Distance to the site's neighbours, substitution energy and change in volume per atom of point defects in crystals that contain gallium

We calculated the distance to the site's neighbours, substitution energy and change in volume per atom of 18 point defects in crystals that contain gallium with MACE-MPA-0, running the calculations in MACE 0.3.16. The table gathers the results.

| crystal | crystal structure | defect | mean distance to neighbours (Å) | substitution energy (eV) | change in volume (%) |
|---|---|---|---|---|---|
| AlGa | Aem2 | In-doped, cell of 32 atoms | 2.8711 | 0.34 | 1.463 |
| TiAlGa | I-4m2 | Sn-doped, cell of 24 atoms | 2.8485 | 1.03 | 1.917 |
| GaSb | zinc blende | Te-doped, cell of 32 atoms | 2.7809 | -0.22 | 0.337 |
| Ga4In2Sb3P3 | Pmm2 | Sn-doped, cell of 24 atoms | 2.7616 | 0.23 | 0.069 |
| GaIn2P3 | P3m1 | Pb-doped, cell of 24 atoms | 2.6743 | 1.33 | 1.236 |
| Al2Ga2SbAs3 | Amm2 | Cd-doped, cell of 48 atoms | 2.6694 | 0.56 | 1.126 |
| Ga2In3As2P3 | R3m | Cd-doped, cell of 30 atoms | 2.6050 | 0.41 | -0.018 |
| GaInAs2 | R3m | S-doped, cell of 28 atoms | 2.5890 | -0.43 | -0.924 |
| GaFe3 | Cu3Au type | Al-doped, −0.75% biaxial strain in the (001) plane, cell of 32 atoms | 2.5768 | -0.31 | -0.315 |
| GaInAsP | P3m1 | Zn-doped, cell of 36 atoms | 2.5048 | 0.32 | 0.143 |
| Ga3AsP2 | P3m1 | Al-doped, cell of 24 atoms | 2.3984 | -0.38 | -0.042 |
| Ga2PN | P3m1 | Si-doped, cell of 32 atoms | 2.3503 | 1.35 | 4.962 |
| AlGa3PN3 | P3m1 | S-doped, cell of 32 atoms | 2.3002 | 1.26 | 4.153 |
| ScGa2InO6 | R3 | Pb-doped, cell of 40 atoms | 2.2442 | 2.18 | 1.089 |
| Ga3AlN4 | P3m1 | P-doped, cell of 32 atoms | 2.2053 | 2.96 | 4.157 |
| AlGaO3 | R-3 | Pb-doped, cell of 40 atoms | 2.2040 | 4.13 | 3.477 |
| AlGa3In2N6 | P3m1 | O-doped, cell of 36 atoms | 2.0873 | -2.29 | 0.621 |
| YScGaN3 | P3m1 | Si-doped, cell of 24 atoms | 2.0682 | -0.25 | -1.462 |

Sort the rows by substitution energy and the change in volume per atom mostly climbs along with it, so a higher substitution energy usually means a larger change in volume per atom. Cd-doped Ga2In3As2P3 and O-doped AlGa3In2N6 run against this tendency. Cd-doped Ga2In3As2P3 has the higher substitution energy of the two (0.41 eV and -2.29 eV), while its change in volume per atom is smaller (-0.018 % and 0.621 %). Judging by substitution energy alone, you might expect the trend to hold for Pb-doped ScGa2InO6 and Sn-doped TiAlGa, since Pb-doped ScGa2InO6 has the higher substitution energy (2.18 eV against 1.03 eV). It does not hold here either: the change in volume per atom of Pb-doped ScGa2InO6, 1.089 %, is smaller than the 1.917 % found for Sn-doped TiAlGa. For Pb-doped GaIn2P3, the substitution energy is 1.33 eV and the change in volume per atom is 1.236 %. For Si-doped Ga2PN, the substitution energy is 1.35 eV, close to that of Pb-doped GaIn2P3, but the change in volume per atom is 4.962 %. For change in volume per atom, the table runs from -1.462 % for Si-doped YScGaN3 up to 4.962 % for Si-doped Ga2PN.

We treat the defects as neutral, and their energies are given for atoms exchanged with the pure elements.